**Computed mean nearest-neighbour distance, longitudinal speed of sound and band gap across crystals that contain iodine**

Here are mean nearest-neighbour distance, longitudinal speed of sound and band gap for 8 crystals that contain iodine. Every value was calculated with optB88-vdW, using CP2K 2026.2.

```
crystal	structure	mean nearest-neighbour distance (Å)	longitudinal speed of sound (km/s)	band gap (eV)
CsSnICl2	P4/mmm	3.120	2.994	0.6
CsSnI2Cl	P4/mmm	3.224	2.760	0.6
CsGeI2Br	Pmmm	3.148	2.716	1.7
Rb4IBr3	Pm-3m	3.511	2.640	4.0
Rb4I3Br	Pm-3m	3.622	2.463	3.8
CsRbICl	P4mm	3.475	2.335	4.0
Cs2SnI6	Fm-3m	3.219	2.163	0.0
Cs2HfI6	Fm-3m	3.147	2.136	2.1
```

No clear trend links band gap to longitudinal speed of sound in this set. Splitting the table, the 3 crystals that contain chlorine average 2.696 km/s in longitudinal speed of sound, and the others 2.424 km/s.